Crystals of space group I-42m: density, lattice parameter a and density of states near the Fermi level

The table lists density, lattice parameter a and density of states near the Fermi level for 9 crystals of space group I-42m, calculated with r2SCAN in VASP. Mean atomic mass needs no calculation. The formula fixes it.

```
crystal    mean atomic mass (u)  density (g/cm³)  a (Å)  DOS within 0.2 eV of the Fermi level (states/eV per atom)
KScRu2O6                     38             5.56   5.53                                                       0.55
Cu3SbS4                      55             4.72   5.37                                                       0.14
Cu3BiS4                      66             5.42   5.47                                                       0.61
ZnCu2PbS4                    66             5.31   5.51                                                       0.24
Cu2HgPbS4                    83             6.20   5.63                                                       0.23
Cu3PTe4                      92             5.94   5.93                                                       0.15
Au3AsS4                      99             7.46   5.61                                                       0.10
Cu3SbTe4                    103             6.12   6.08                                                       0.30
Au3PTe4                     142             7.93   6.22                                                       0.28
```

In this set, mean atomic mass shows no clear dependence on density of states near the Fermi level. Of all entries, Cu3BiS4 reaches the highest density of states near the Fermi level (0.61 states/eV per atom), while Au3AsS4 has the lowest (0.10 states/eV per atom).